# Comparing formation energy, net spin moment per atom and volume per atom across crystals of space group I4/mcm

Here we look at 9 crystals of space group I4/mcm. Their formation energy, net spin moment per atom and volume per atom were calculated with PBE, using VASP 6.6.1, and are given in the table.

```
crystal     formation energy (eV/atom)  net moment per atom (μB)  volume per atom (Å³)
KIn2Ni4                          0.020                       0.0                  18.1
VFe4PC2                         -0.025                       0.5                   9.4
KNi4Sn2                         -0.087                       0.0                  17.5
TiTa4Ni3                        -0.157                       0.0                  15.2
AlGa4Ni                         -0.206                       0.0                  16.2
LiGa4Ni                         -0.241                       0.0                  15.6
Ta4FeGe3                        -0.274                       0.3                  15.9
Mn4CoB2P                        -0.442                       1.2                   9.8
Nb4FeSi2Ge                      -0.497                       0.3                  15.6
```

The volume per atom ranges from 9.4 Å³ for VFe4PC2 up to 18.1 Å³ for KIn2Ni4. When we compare the net spin moment per atom with the volume per atom, we see that a larger net spin moment per atom usually comes with a smaller volume per atom. This does not hold for Ta4FeGe3 and TiTa4Ni3, though: the net spin moment per atom of Ta4FeGe3 is larger (0.3 μB compared with 0.0 μB), yet its volume per atom is larger than that of TiTa4Ni3 (15.9 Å³ compared with 15.2 Å³). We split the table into the 5 crystals that contain nickel and the others. The mean volume per atom is 16.5 Å³ for the first group and 12.7 Å³ for the second.